For 6 crystals of space group Fm-3m, the table gives the maximum atomic spin moments obtained from PW91 calculations in GPAW. Structures used here come from an earlier relaxation with PBEsol. From the formula alone follows the mean atomic mass, which is therefore not a calculated quantity.

```
crystal    max. spin moment of an atom (μB)  mean atomic mass (u)
Cs2CuF6                                 0.5                  49.3
Rb2HgMoF6                               1.7                  58.1
ZrVF6                                   2.5                  32.0
Ba2CoWO6                                2.6                  61.3
La2MnNiS6                               2.8                  58.4
Ba2FeWO6                                3.6                  61.0
```

Where the maximum atomic spin moment is larger, the mean atomic mass is usually higher too. An exception is ZrVF6 against Cs2CuF6: ZrVF6 has the larger maximum atomic spin moment of the two (2.5 μB against 0.5 μB), yet its mean atomic mass of 32.0 u is lower than that of Cs2CuF6 (49.3 u). On average, the maximum atomic spin moment is 1.6 μB for the 3 crystals that contain fluorine and 3.0 μB for the rest.

Whether every one of these crystals can actually be made is not something these calculations can show. Some of them exist only on paper.